Density and volume per atom in crystals of three elements

The values in the following table are the density and volume per atom of 7 crystals of three elements. I obtained them from PET-MAD-S 1.6+D3(BJ) calculations carried out in UPET. The column of mean atomic mass needs no calculation, since the formula fixes it.

<table>
<tr><th>crystal</th><th>structure</th><th>mean atomic mass (u)</th><th>density (g/cm³)</th><th>volume per atom (Å³)</th></tr>
<tr><td>Rb2WO4</td><td>C2/m</td><td>59.8</td><td>5.0</td><td>19.919</td></tr>
<tr><td>Li8SnO6</td><td>R-3</td><td>18.0</td><td>3.5</td><td>8.492</td></tr>
<tr><td>CuAgBr2</td><td>P-4m2</td><td>82.8</td><td>5.7</td><td>24.211</td></tr>
<tr><td>K2AuP</td><td>Cmcm</td><td>76.5</td><td>4.7</td><td>26.860</td></tr>
<tr><td>As4P3Br3</td><td>Cm</td><td>63.2</td><td>4.0</td><td>26.005</td></tr>
<tr><td>GaIn3N4</td><td>R3m</td><td>58.8</td><td>6.8</td><td>14.402</td></tr>
<tr><td>CdHg4Te5</td><td>R3m</td><td>155.3</td><td>7.4</td><td>34.790</td></tr>
</table>

On the whole, the volume per atom is larger where the mean atomic mass is higher. The volume per atom of CuAgBr2 is smaller than that of K2AuP (24.211 Å³ against 26.860 Å³), even though CuAgBr2 has the higher mean atomic mass (82.8 u against 76.5 u). Of the crystals listed, CdHg4Te5 has the largest volume per atom, 34.790 Å³, and Li8SnO6 the smallest, 8.492 Å³.